### Calculated band gaps for crystals that contain oxygen

I ran 13 crystals that contain oxygen through the unnamed code at the HSEsol level. The table gives their band gaps. I didn't relax the structures with the method used here. They had been relaxed with PBE beforehand. I didn't calculate the mean atomic mass. It's taken from the formula of each crystal.

```
crystal             mean atomic mass (u)  band gap (eV)
Be3CoO4 (Amm2)                     18.75          3.468
TiO2 (I4_1/amd)                    26.62          3.546
ZrTiSi2O8 (I-4)                    26.94          4.030
VO2 (rutile)                       27.65          0.000
VO2 (fluorite)                     27.65          0.000
Zr2TiSiO8 (Cmm2)                   32.20          3.669
Zr3HfO8 (C222)                     48.35          5.531
GaIn3O6 (R3)                       51.02          2.596
Sr2TiPbO6 (P4/mmm)                 52.63          1.184
Ba2TiSnO6 (P4/mmm)                 53.72          3.167
Ba2ZrHfO6 (P4/mmm)                 64.04          4.698
TiSnPb2O6 (P4/mmm)                 67.70          3.044
TiSnPb2O6 (Pmm2)                   67.70          3.010
```

In this set, band gap and mean atomic mass look unrelated. I split the table. The 4 crystals that contain zirconium average 4.482 eV in band gap. The remaining ones average 2.224 eV.